### Crystals of three elements: net spin moments per atom

For 11 crystals of three elements, we calculated net spin moments per atom with LDA, using CP2K 2026.2. The results are given in the following table. Note on the table: the mean atomic mass follows from the formula and is not an output of the calculations.

| crystal | mean atomic mass (u) | net moment per atom (μB) |
|---|---|---|
| Co2NCl (P3m1) | 41.83 | 0.000 |
| RbMnF3 (cubic perovskite) | 39.48 | 0.000 |
| ZrCrN2 (P4/mmm) | 42.81 | 0.710 |
| CaMnS2 (R3m) | 39.78 | 1.250 |
| V3Ga3As8 (P-6) | 68.67 | 0.000 |
| Cr2TeSe (P4mm) | 77.64 | 0.164 |
| MnGaCo2 (Heusler) | 60.63 | 1.028 |
| CrGeTe3 (R-3) | 101.49 | 0.600 |
| CrCoSb4 (Fdd2) | 99.66 | 0.000 |
| MnBiTe3 (C2/m) | 129.34 | 0.000 |
| CrSBr (Pmmn) | 54.65 | 1.000 |

No clear connection between the mean atomic mass and the net spin moment per atom can be seen in these data. The mean atomic mass is almost equal for RbMnF3 (39.48 u) and CaMnS2 (39.78 u), whereas the net spin moment per atom is 0.000 μB for the former and 1.250 μB for the latter.